Crystals of space group I-42m: band gaps

The following table reports calculated band gaps for 14 crystals of space group I-42m. The calculations were made with LDA, and Quantum ESPRESSO was used throughout. The crystal structures had previously been relaxed with r2SCAN, and these calculations were made on the relaxed structures. The mean atomic mass given in the table is determined by the composition alone and does not derive from the calculations.

```
crystal     mean atomic mass (u)  band gap (eV)
LiLaTi2O6                     34           2.05
LaYAl2O6                      38           3.57
KLaZr2O6                      46           3.63
VCu3S4                        46           0.00
Cu2ZnSnS4                     55           0.00
Cu3SbS4                       55           0.00
MgAl2Se4                      56           1.86
ZrHf3O8                       63           4.41
Mg2GaAgSe4                    68           1.23
MgGa2Se4                      69           0.99
Mg4Te3Se                      70           2.06
GaCd2AgSe4                    90           0.15
Zn4Te3Se                      90           0.93
Cd4Te3Se                     114           0.31
```

For the crystals listed, knowledge of the band gap gives little indication of the mean atomic mass. The mean atomic mass of LiLaTi2O6 is 34 u, that of Mg4Te3Se is 70 u, even though the two crystals hardly differ in band gap (2.05 eV and 2.06 eV).